The table below gathers 14 crystals that contain indium and gives their density and formation energy, all calculated with PBEsol in VASP 6.6.1. The calculations leave aside whether these crystals can all be synthesised, and indeed some of them are known only on paper.

```
crystal	structure	density (g/cm³)	formation energy (eV/atom)
Al3InN4	I4/mmm	5.5	-0.830
In4Ni3Cu3Ag2	P3m1	9.6	0.012
In5Au2Sb7	R3m	6.6	0.013
Al2Ga5InSb2P6	Pm	4.3	-0.267
LiHf2InO6	Pmm2	6.8	-2.678
GaIn4Sb2As3	R3m	5.6	-0.142
InSi	zinc blende	4.4	0.492
LiTi2InO6	R3	4.8	-2.660
Al3In	Cu3Au type	4.4	0.134
In3AuAs2Se2	P-4m2	6.4	-0.217
GaInAsP	Pmc2_1	5.0	-0.262
Na5InGe2	P2_1/m	2.8	-0.090
Ca2GaIn	Amm2	4.1	-0.466
GaInSbAs	Pmn2_1	5.6	-0.138
```

Na5InGe2 has the lowest density in the table (2.8 g/cm³), and In4Ni3Cu3Ag2 the highest (9.6 g/cm³). Knowing the formation energy of a crystal here says little about its density, as the two do not follow each other in any clear way.